**Calculated volume per atom, formation energy and minimum direct gap of crystals of space group Amm2**

The table below lists the volume per atom, formation energy and minimum direct gap of 10 crystals of space group Amm2. All values were calculated with PBEsol in VASP.

| crystal | volume per atom (Å³) | formation energy (eV/atom) | minimum direct gap (eV) |
|---|---|---|---|
| GaInB2N4 | 9.197 | −0.349 | 1.806 |
| Zr3GeO8 | 10.909 | −2.989 | 2.690 |
| NaLaSn2O6 | 13.223 | −2.189 | 2.180 |
| LiNbS3 | 22.706 | −0.805 | 0.930 |
| Ca2ZrGeO6 | 12.742 | −2.794 | 3.192 |
| RbKAu2O4 | 20.485 | −0.864 | 1.932 |
| RbNbO3 | 13.437 | −2.580 | 2.948 |
| Zr2HfTiO8 | 10.702 | −3.414 | 2.857 |
| Hf3TiO8 | 10.531 | −3.469 | 2.863 |
| BaZr3Pb2O9 | 14.561 | −2.840 | 3.359 |

The highest formation energy in the table belongs to GaInB2N4, at −0.349 eV/atom. At the other end, Hf3TiO8 has the lowest formation energy, at −3.469 eV/atom. As a rough rule in this set, the higher the formation energy, the smaller the minimum direct gap, with some pairs breaking the pattern. Compare Ca2ZrGeO6 with Zr2HfTiO8. The formation energy is −2.794 eV/atom for Ca2ZrGeO6 and −3.414 eV/atom for Zr2HfTiO8, so Ca2ZrGeO6 has the higher formation energy. Even so, its minimum direct gap is larger: 3.192 eV against 2.857 eV. The same kind of exception appears for RbNbO3 and Zr3GeO8. The formation energy of RbNbO3 is higher (−2.580 eV/atom against −2.989 eV/atom for Zr3GeO8), and still its minimum direct gap is larger, with 2.948 eV compared with 2.690 eV. A mean formation energy of −3.009 eV/atom is found for the 4 crystals that contain zirconium, against −1.709 eV/atom for the remaining ones.